## Table of surface energy and mean nearest-neighbour distance for films with (11-20) faces that contain carbon

Calculated values of surface energy and mean nearest-neighbour distance for 14 films with (11-20) faces that contain carbon follow. All runs used PET-OMAD-S in UPET 0.3.1.

| crystal | crystal structure | film | surface energy (J/m²) | mean nearest-neighbour distance (Å) |
|---|---|---|---|---|
| Hf2CN(11-20) | R-3m | 4.8 Å | 3.5 | 2.206 |
| ZrNb3C4(11-20) | R-3m | 8.0 Å | 3.3 | 2.146 |
| NbC(11-20) | P6_3/mmc | 4.7 Å | 3.2 | 2.135 |
| Zr4C3N(11-20) | R-3m | 6.6 Å | 3.2 | 2.132 |
| TaNbCN(11-20) | R3m | 4.7 Å | 3.0 | 2.129 |
| SnGeSiC(11-20) | R3m | 9.4 Å | 1.2 | 2.057 |
| CrMo3C2N2(11-20) | P-6m2 | 7.1 Å | 2.8 | 2.024 |
| SiGe2C(11-20) | R3m | 8.8 Å | 0.9 | 2.021 |
| Ta2CN(11-20) | P3m1 | 8.1 Å | 1.9 | 2.009 |
| Si3GeSn2C4(11-20) | P3m1 | 6.9 Å | 1.3 | 1.970 |
| Si3GeSnC3(11-20) | P3m1 | 8.3 Å | 1.0 | 1.951 |
| MoSiC2(11-20) | R3m | 9.3 Å | 2.1 | 1.882 |
| Si3SnC4(11-20) | P3m1 | 8.0 Å | 2.1 | 1.869 |
| B2CS(11-20) | R3m | 4.3 Å | 1.4 | 1.618 |

The surface energy ranges from 0.9 J/m² for SiGe2C(11-20) to 3.5 J/m² for Hf2CN(11-20). Crystals with a larger mean nearest-neighbour distance mostly have a higher surface energy.

Compare SiGe2C(11-20) and Si3SnC4(11-20): the mean nearest-neighbour distance is 2.021 Å against 1.869 Å, the surface energy 0.9 J/m² against 2.1 J/m², so SiGe2C(11-20) combines a larger mean nearest-neighbour distance with a surface energy that is lower. Another pair runs against the tendency: SnGeSiC(11-20) has the larger mean nearest-neighbour distance (2.057 Å, against 1.882 Å for MoSiC2(11-20)) but the lower surface energy (1.2 J/m², against 2.1 J/m²). CrMo3C2N2(11-20) and SiGe2C(11-20) have nearly the same mean nearest-neighbour distance (2.024 Å and 2.021 Å) but clearly different surface energy: 2.8 J/m² against 0.9 J/m². Averaged over the 4 crystals that contain germanium, the surface energy is 1.1 J/m². The remaining crystals average 2.6 J/m².